The following table gives calculated values of distance to the site's neighbours and change in volume per atom for 8 point defects in crystals that contain indium. All calculations used PBE+D3(BJ) and were run in GPAW.

| crystal | crystal structure | defect | mean distance to neighbours (Å) | change in volume (%) |
|---|---|---|---|---|
| InSe | P-6m2 | 25% Bi | 2.99 | 2.850 |
| GaInSe2 | P-3m1 | Pb-doped, cell of 32 atoms | 2.78 | 1.076 |
| Ga3InSe3S | P3m1 | 8.33% Cl | 2.61 | 0.285 |
| In4TeSe2S | P3m1 | 12.5% As | 2.61 | 0.071 |
| GaInTeSe | P-6m2 | 25% Si | 2.56 | -0.379 |
| Ga3InSe4 | P3m1 | Fe-doped, cell of 32 atoms | 2.39 | -0.870 |
| In3SbSe4S2 | Cm | 25% As | 2.69 | -2.081 |
| Ga3InTe4 | P3m1 | 25% Cl, +2% biaxial strain in the (0001) plane | 2.56 | -4.370 |

The distance to the site's neighbours ranges from 2.39 Å for Fe-doped Ga3InSe4 to 2.99 Å for InSe with 25% Bi. A larger distance to the site's neighbours mostly goes with a larger change in volume per atom in this table. An exception: In3SbSe4S2 with 25% As has a larger distance to the site's neighbours than GaInTeSe with 25% Si (2.69 Å and 2.56 Å), but the change in volume per atom of In3SbSe4S2 with 25% As, -2.081 %, is smaller than that of GaInTeSe with 25% Si, -0.379 %. The 5 crystals that contain gallium have a mean distance to the site's neighbours of 2.58 Å. The others have a mean of 2.76 Å.